### Crystals that contain silicon: elastic constant C44, Poisson's ratio and elastic constant C13

SevenNet-l3i5+D3(BJ) calculations in SevenNet supplied the elastic constant C44, Poisson's ratio and elastic constant C13 of the 13 crystals that contain silicon in the following table. The mean atomic mass is fixed by the composition and is not an outcome of the calculations.

| crystal | structure | C44 (GPa) | Poisson's ratio | mean atomic mass (u) | C13 (GPa) |
|---|---|---|---|---|---|
| MgSiO3 | R3c | 115.8 | 0.265 | 20 | 122.03 |
| Si4SnC5 | R3m | 96.5 | 0.278 | 29 | 102.57 |
| HfSi2SnO8 | I-4m2 | 88.7 | 0.306 | 40 | 143.77 |
| SiGeSn2O8 | I-4m2 | 76.1 | 0.309 | 39 | 130.26 |
| Hf2SiGeO8 | I-4m2 | 88.2 | 0.314 | 49 | 147.04 |
| ZrHfSiGeO8 | I-4 | 75.0 | 0.329 | 42 | 156.68 |
| NbInSiGeO8 | I-4m2 | 58.6 | 0.338 | 36 | 144.52 |
| Hf2SiSnO8 | I-4m2 | 47.3 | 0.347 | 53 | 133.73 |
| Ti2SiGeO8 | I-4m2 | 68.2 | 0.353 | 27 | 177.80 |
| HfSiC2 | R3m | 20.2 | 0.361 | 58 | 90.04 |
| Ti2Si3C5 | R3m | 19.2 | 0.364 | 24 | 98.99 |
| SiGeSn2O8 | I-4 | 32.0 | 0.372 | 39 | 118.21 |
| HfSiC2 | P3m1 | 29.6 | 0.386 | 58 | 146.31 |

On the whole, the Poisson's ratio is lower where the elastic constant C44 is higher. An exception is SiGeSn2O8 (I-4): its elastic constant C44 is higher than that of HfSiC2 (R3m) (32.0 GPa against 20.2 GPa), yet its Poisson's ratio is higher (0.372 against 0.361). The same holds for HfSiC2 (P3m1) relative to Ti2Si3C5. Its elastic constant C44 is higher (29.6 GPa against 19.2 GPa), while its Poisson's ratio is higher (0.386 against 0.364).